### Table of maximum shift of a host atom, defect formation energy and outward shift of the neighbours for point defects in crystals that contain rubidium

The values in the following table are maximum shift of a host atom, defect formation energy and outward shift of the neighbours for 11 point defects in crystals that contain rubidium, all computed with PBEsol in VASP 6.6.1.

| crystal | crystal structure | defect | max. shift of a host atom (Å) | defect formation energy (eV) | mean outward shift of neighbours (Å) |
|---|---|---|---|---|---|
| Rb2Ca2SbAs | P4mm | Ca vacancy, +1.5% biaxial strain in the (001) plane, cell of 23 atoms | 0.579 | 3.9 | 0.12 |
| Rb4GeS4 | P-43m | Ge vacancy, cell of 35 atoms | 0.766 | 5.8 | 0.77 |
| RbZn4As3 | P4/mmm | As-on-Zn antisite, cell of 32 atoms | 0.212 | 1.6 | 0.07 |
| Rb2K3Ba3 | Pmma | Rb vacancy (14-fold site), cell of 31 atoms | 0.641 | 0.4 | -0.09 |
| RbAuSe | Cmcm | Rb vacancy, +1.6% biaxial strain in the (100) plane, cell of 23 atoms | 0.462 | 2.7 | -0.05 |
| Rb2Sn2O3 | R-3m | Rb vacancy (site 2 of 2), cell of 27 atoms | 0.163 | 2.7 | 0.16 |
| Rb | bcc | Rb vacancy, cell of 31 atoms | 0.158 | 0.3 | -0.16 |
| Rb2Hf2O5 | P4/mmm | Hf vacancy, cell of 35 atoms | 0.452 | 14.5 | 0.20 |
| RbC2N3 | Pbcm | Rb vacancy, cell of 23 atoms | 0.479 | 4.7 | 0.22 |
| Rb2IBr | P4/mmm | Rb vacancy (next to 4 Br and 2 I), cell of 31 atoms | 0.217 | 4.6 | 0.14 |
| RbTmS2 | R-3m | Tm vacancy, cell of 27 atoms | 0.259 | 8.4 | 0.24 |

The largest outward shift of the neighbours in the table belongs to the Ge vacancy in Rb4GeS4 (0.77 Å), the smallest to the Rb vacancy in Rb (-0.16 Å). On the whole, the outward shift of the neighbours rises with the defect formation energy: where the defect formation energy is higher, the outward shift of the neighbours is mostly larger too. The tendency does not hold for the Hf vacancy in Rb2Hf2O5 and the Ge vacancy in Rb4GeS4. Although the Hf vacancy in Rb2Hf2O5 has the higher defect formation energy, 14.5 eV compared with 5.8 eV, its outward shift of the neighbours of 0.20 Å is smaller than the 0.77 Å of the Ge vacancy in Rb4GeS4.